## Calculated formation energy, elastic constant C13 and elastic constant C12 for crystals that contain hydrogen

For 9 crystals that contain hydrogen, the formation energy, elastic constant C13 and elastic constant C12 were calculated with PET-MAD-S 1.6 in UPET 0.3.1 and are given in the table.

```json
[
  {"crystal": "LiAgH2", "structure": "R-3m", "formation energy (eV/atom)": -0.024, "C13 (GPa)": 32, "C12 (GPa)": 56},
  {"crystal": "Na3SiH7", "structure": "P4/mbm", "formation energy (eV/atom)": -0.136, "C13 (GPa)": 16, "C12 (GPa)": 25},
  {"crystal": "HfTiH4", "structure": "R-3m", "formation energy (eV/atom)": -0.507, "C13 (GPa)": 93, "C12 (GPa)": 111},
  {"crystal": "ScTiH4", "structure": "R-3m", "formation energy (eV/atom)": -0.603, "C13 (GPa)": 59, "C12 (GPa)": 63},
  {"crystal": "ScHfH4", "structure": "R-3m", "formation energy (eV/atom)": -0.625, "C13 (GPa)": 45, "C12 (GPa)": 67},
  {"crystal": "ScZrH4", "structure": "R-3m", "formation energy (eV/atom)": -0.688, "C13 (GPa)": 34, "C12 (GPa)": 54},
  {"crystal": "GaH2F", "structure": "P4/mmm", "formation energy (eV/atom)": -0.756, "C13 (GPa)": 7, "C12 (GPa)": 22},
  {"crystal": "Cs2HBr", "structure": "P4/mmm", "formation energy (eV/atom)": -1.176, "C13 (GPa)": 3, "C12 (GPa)": 3},
  {"crystal": "Cs2HF", "structure": "R-3m", "formation energy (eV/atom)": -1.558, "C13 (GPa)": 12, "C12 (GPa)": 8}
]
```

The highest elastic constant C12 in the table is found for HfTiH4 (111 GPa), the lowest for Cs2HBr (3 GPa). A tendency is seen for the elastic constant C12 to be higher in crystals whose elastic constant C13 is higher. An exception is ScTiH4: its elastic constant C13 is higher than that of ScHfH4 (59 GPa against 45 GPa), yet its elastic constant C12 is lower (63 GPa against 67 GPa).